## A computational survey of change in volume per atom and distance to the site's neighbours in point defects in crystals that contain gold

The table below summarises the change in volume per atom and distance to the site's neighbours of 11 point defects in crystals that contain gold. All values were obtained from PBEsol calculations performed in VASP.

| crystal | crystal structure | defect | change in volume (%) | mean distance to neighbours (Å) |
|---|---|---|---|---|
| Nb3Au | Pm-3n | Pt-doped, cell of 32 atoms | -0.3 | 2.868 |
| AuSn | NiAs type | Al-doped, cell of 32 atoms | -1.5 | 2.699 |
| Cu3Au | P-6m2 | 11.1% Pt | -0.6 | 2.688 |
| K3AuO | Pm-3m | N-doped, cell of 35 atoms | 1.2 | 2.698 |
| MnAuSb | half-Heusler | Fe-doped, cell of 24 atoms | -0.5 | 2.759 |
| AuPt3 | Cu3Au type | Fe-doped, cell of 32 atoms | -0.9 | 2.735 |
| AgAu | WC type | 12.5% Cd | 0.8 | 2.891 |
| YAgAu4 | F-43m | In-doped, cell of 24 atoms | 1.0 | 2.721 |
| InAgAu | half-Heusler | Pb-doped, cell of 24 atoms | 0.9 | 2.809 |
| AgAuPd2 | P2/m | Pt-doped, cell of 32 atoms | 0.1 | 2.803 |
| AuPt | P4/mmm | In-doped, cell of 24 atoms | 0.6 | 2.864 |

Values of the distance to the site's neighbours range from 2.688 Å for Cu3Au with 11.1% Pt to 2.891 Å for AgAu with 12.5% Cd. The data provide no clear evidence of a correlation between the distance to the site's neighbours and the change in volume per atom.